Table of elastic constant C11, transverse speed of sound and elastic constant C12 for crystals of space group I4/mmm

This table reports the elastic constant C11, transverse speed of sound and elastic constant C12 of 12 crystals of space group I4/mmm, calculated with MEAM using LAMMPS 22 Jul 2025.

```json
[
  {"crystal": "AlPd8", "C11 (GPa)": 277.0, "transverse speed of sound (km/s)": 2.01, "C12 (GPa)": 123.89},
  {"crystal": "Pd8Mo", "C11 (GPa)": 302.8, "transverse speed of sound (km/s)": 2.17, "C12 (GPa)": 139.09},
  {"crystal": "V4Pd5", "C11 (GPa)": 300.1, "transverse speed of sound (km/s)": 2.42, "C12 (GPa)": 125.07},
  {"crystal": "Ni2Pd", "C11 (GPa)": 309.9, "transverse speed of sound (km/s)": 2.71, "C12 (GPa)": 108.00},
  {"crystal": "Fe2Ni", "C11 (GPa)": 271.9, "transverse speed of sound (km/s)": 2.74, "C12 (GPa)": 99.21},
  {"crystal": "V8Pt", "C11 (GPa)": 236.8, "transverse speed of sound (km/s)": 2.76, "C12 (GPa)": 127.99},
  {"crystal": "FeNi2", "C11 (GPa)": 347.1, "transverse speed of sound (km/s)": 2.88, "C12 (GPa)": 78.79},
  {"crystal": "MnNi4", "C11 (GPa)": 304.9, "transverse speed of sound (km/s)": 3.01, "C12 (GPa)": 78.95},
  {"crystal": "Ni8W", "C11 (GPa)": 391.0, "transverse speed of sound (km/s)": 3.04, "C12 (GPa)": 116.63},
  {"crystal": "FeCo8", "C11 (GPa)": 336.6, "transverse speed of sound (km/s)": 3.11, "C12 (GPa)": 106.05},
  {"crystal": "Co2Ni", "C11 (GPa)": 333.4, "transverse speed of sound (km/s)": 3.15, "C12 (GPa)": 109.30},
  {"crystal": "Co3Pd2", "C11 (GPa)": 421.5, "transverse speed of sound (km/s)": 3.66, "C12 (GPa)": 185.02}
]
```

The lowest transverse speed of sound is found for AlPd8 (2.01 km/s), the highest transverse speed of sound for Co3Pd2 (3.66 km/s). Crystals with a higher elastic constant C11 tend to have a higher transverse speed of sound as well.

This does not hold for Pd8Mo compared with V8Pt. With a higher elastic constant C11, 302.8 GPa versus 236.8 GPa, Pd8Mo nonetheless has a lower transverse speed of sound, 2.17 km/s versus 2.76 km/s. Despite nearly equal elastic constant C11 (277.0 GPa for AlPd8, 271.9 GPa for Fe2Ni), these two crystals differ clearly in transverse speed of sound (2.01 km/s and 2.74 km/s).